In this example, CP2K and PBE were used to calculate the minimum direct gaps for 9 crystals of space group P-43m, and the results are collected in the table below. As a preparation step, all crystal structures were relaxed with PBEsol. The column with the mean atomic mass is worked out from the formula and is not an output of the calculations.

| crystal | mean atomic mass (u) | minimum direct gap (eV) |
|---|---|---|
| VCu3Te4 | 94.00 | 0.911 |
| Rb4ZrSe4 | 83.22 | 2.691 |
| VCu3Se4 | 69.68 | 1.253 |
| Hf3TiO8 | 59.28 | 3.533 |
| VCu3S4 | 46.23 | 1.446 |
| Si5Ge3 | 44.79 | 0.616 |
| Al3InP4 | 39.96 | 1.803 |
| TiGe3O8 | 32.81 | 1.144 |
| TiSi3O8 | 21.68 | 2.801 |

Comparing mean atomic mass and minimum direct gap in this table, no clear relation between the two appears. Here is a series in which only one element moves down its group: VCu3S4 1.446 eV, VCu3Se4 1.253 eV, VCu3Te4 0.911 eV. The minimum direct gap drops with each step. Looking down the column, Hf3TiO8 has the largest minimum direct gap in the table (3.533 eV), while Si5Ge3 has the smallest (0.616 eV).